This section reports band gaps of 10 crystals that contain tungsten, computed with HSE06@PBE in GPAW. The calculations were performed on structures previously relaxed with rVV10. The column of mean atomic mass is included for reference and is determined by composition alone.

<table>
<tr><th>crystal</th><th>structure</th><th>mean atomic mass (u)</th><th>band gap (eV)</th></tr>
<tr><td>WTe2</td><td>R3m</td><td>146.35</td><td>1.2</td></tr>
<tr><td>WMoTe4</td><td>Pmmn</td><td>131.70</td><td>1.2</td></tr>
<tr><td>WMo3Te6Se2</td><td>P3m1</td><td>116.27</td><td>0.7</td></tr>
<tr><td>WMoTe2Se2</td><td>P-6m2</td><td>115.49</td><td>1.2</td></tr>
<tr><td>W2SeS3</td><td>P3m1</td><td>90.47</td><td>1.4</td></tr>
<tr><td>W3MoS8</td><td>P-6m2</td><td>75.33</td><td>1.4</td></tr>
<tr><td>W2MoS6</td><td>Cm</td><td>72.89</td><td>1.5</td></tr>
<tr><td>WO2</td><td>R3m</td><td>71.95</td><td>1.7</td></tr>
<tr><td>WMoS4</td><td>P-3m1</td><td>68.01</td><td>1.4</td></tr>
<tr><td>WMoO6</td><td>P2_1/m</td><td>46.97</td><td>2.8</td></tr>
</table>

There is a tendency for the mean atomic mass to be lower in crystals whose band gap is larger, with some exceptions. A counterexample is WTe2 against WMo3Te6Se2: its band gap is larger (1.2 eV against 0.7 eV), but its mean atomic mass of 146.35 u is higher than the 116.27 u of WMo3Te6Se2.